This data set lists the ionisation energy, electron affinity and minimum direct gap of 9 films that contain oxygen, all calculated with r2SCAN+rVV10 in VASP. The crystal structures used here had already been relaxed with r2SCAN before these calculations were run.

<table>
<tr><th>crystal</th><th>crystal structure</th><th>film</th><th>ionisation energy (eV)</th><th>electron affinity (eV)</th><th>minimum direct gap (eV)</th></tr>
<tr><td>TiGeO4(010)</td><td>Cmmm</td><td>12.9 Å</td><td>8.13</td><td>6.4</td><td>1.7</td></tr>
<tr><td>ZrGeO4(010)</td><td>Cmmm</td><td>6.7 Å</td><td>7.83</td><td>5.5</td><td>2.3</td></tr>
<tr><td>Ga2O3(0001)</td><td>R-3c</td><td>6.7 Å</td><td>7.28</td><td>3.6</td><td>3.7</td></tr>
<tr><td>SiO2(100)</td><td>I4_1/amd</td><td>5.3 Å</td><td>7.13</td><td>2.3</td><td>5.0</td></tr>
<tr><td>Sc2HfGeO7(010)</td><td>Cm</td><td>8.8 Å</td><td>7.02</td><td>2.6</td><td>4.5</td></tr>
<tr><td>LiHC2O2(010)</td><td>P-1</td><td>9.4 Å</td><td>6.62</td><td>3.2</td><td>3.5</td></tr>
<tr><td>In2O3(0001)</td><td>R-3c</td><td>9.8 Å</td><td>6.57</td><td>4.7</td><td>1.9</td></tr>
<tr><td>NaCNO(11-20)</td><td>R3m</td><td>5.2 Å</td><td>6.22</td><td>1.2</td><td>5.0</td></tr>
<tr><td>MgSiO3(001)</td><td>C2/c</td><td>4.9 Å</td><td>6.02</td><td>2.0</td><td>4.0</td></tr>
</table>

As a rule, though not without exceptions, the crystals whose minimum direct gap is larger are those whose electron affinity is smaller. Set against In2O3(0001), ZrGeO4(010) breaks the pattern: with 2.3 eV its minimum direct gap is larger than the 1.9 eV of In2O3(0001), but with 5.5 eV its electron affinity is larger than the 4.7 eV of In2O3(0001).